**Crystals that contain oxygen, with computed effective electron mass and band gap**

The table below lists the effective electron mass and band gap of 11 crystals that contain oxygen, as calculated with PBEsol in VASP.

```
crystal    structure  electron mass (mₑ)  band gap (eV)
HfSnSO2       P4/mmm                 0.1          0.623
CaZn3O4          R3m                 0.2          0.973
ZrHfGe2O8       Amm2                 0.3          1.048
HfSnO3          P4mm                 0.3          1.316
V2O5            C2/m                 1.9          1.518
BaCaTi2O6       Imm2                 0.9          2.274
WSi2GeO8        P3m1                 1.7          2.494
TaBi2SbO8         Cm                 1.0          2.550
LiGaO2        Pna2_1                 0.4          3.258
NaScSe2O6       Pnma                 3.3          3.787
HfSiO4            C2                 0.7          4.886
```

At one end of the range lies HfSiO4, whose band gap of 4.886 eV is the largest in the table. At the other end lies HfSnSO2, with 0.623 eV. The band gap and the effective electron mass are seen to rise together in most cases, so that crystals with a larger band gap tend to show a larger effective electron mass. An exception to this is found in LiGaO2 and V2O5. The band gap of LiGaO2 is larger (3.258 eV against 1.518 eV), yet its effective electron mass is smaller, at 0.4 mₑ compared with 1.9 mₑ.